**Table of mean nearest-neighbour distance, formation energy and density across crystals of space group Pmm2**

This memo covers 14 crystals of space group Pmm2. Their mean nearest-neighbour distance, formation energy and density come from rev-vdW-DF2 calculations run in VASP and are given in the table that follows. Unlike the other columns, the mean atomic mass needs no calculation, since the formula alone determines it.

| crystal | mean nearest-neighbour distance (Å) | formation energy (eV/atom) | mean atomic mass (u) | density (g/cm³) |
|---|---|---|---|---|
| InAgAu2 | 2.902 | -0.12 | 154.2 | 13.745 |
| WMoN2 | 2.173 | -0.41 | 77.0 | 12.538 |
| TaPb2AsO6 | 2.015 | -1.85 | 76.6 | 8.700 |
| WMoTe3Se | 2.669 | -0.26 | 123.6 | 8.465 |
| HfNbW2Se8 | 2.572 | -0.73 | 105.9 | 8.057 |
| TaWMo2Se8 | 2.553 | -0.68 | 99.0 | 7.895 |
| TaSn2SbO6 | 2.045 | -1.81 | 63.6 | 6.633 |
| Ti2TaMoSe8 | 2.566 | -0.88 | 83.7 | 6.447 |
| Zr3WSe8 | 2.646 | -0.99 | 90.8 | 6.333 |
| NbWMo2S8 | 2.419 | -1.06 | 60.4 | 5.535 |
| TiSiSe2 | 2.602 | -0.47 | 58.5 | 4.809 |
| NiSnCl2O2 | 2.185 | -1.14 | 46.7 | 4.499 |
| Ga2B2SbN3 | 1.749 | 0.21 | 40.6 | 4.486 |
| Al4B4AsN7 | 1.616 | -0.62 | 20.3 | 2.671 |

In most rows, a higher density is paired with a higher mean atomic mass. Treat this as a tendency, not a rule. When WMoN2 and HfNbW2Se8 are compared, the tendency is reversed: WMoN2 has the higher density, 12.538 g/cm³ against 8.057 g/cm³, yet its mean atomic mass is lower, 77.0 u against 105.9 u. Why is HfNbW2Se8 less dense than WMoN2 when its atoms are heavier? They are spread out more, at 21.83 Å³ per atom compared with 10.19 Å³, and with density being mean atomic mass over volume per atom, the volume difference wins. TaPb2AsO6 and TaWMo2Se8 are a further exception. The density is higher for TaPb2AsO6 (8.700 g/cm³) than for TaWMo2Se8 (7.895 g/cm³), but the mean atomic mass does not follow, since 76.6 u for TaPb2AsO6 is lower than 99.0 u for TaWMo2Se8. Density equals mean atomic mass divided by volume per atom. The atoms of TaWMo2Se8 are heavier than those of TaPb2AsO6, but they occupy 20.83 Å³ each against 14.62 Å³. The larger volume is enough to make TaWMo2Se8 the less dense crystal.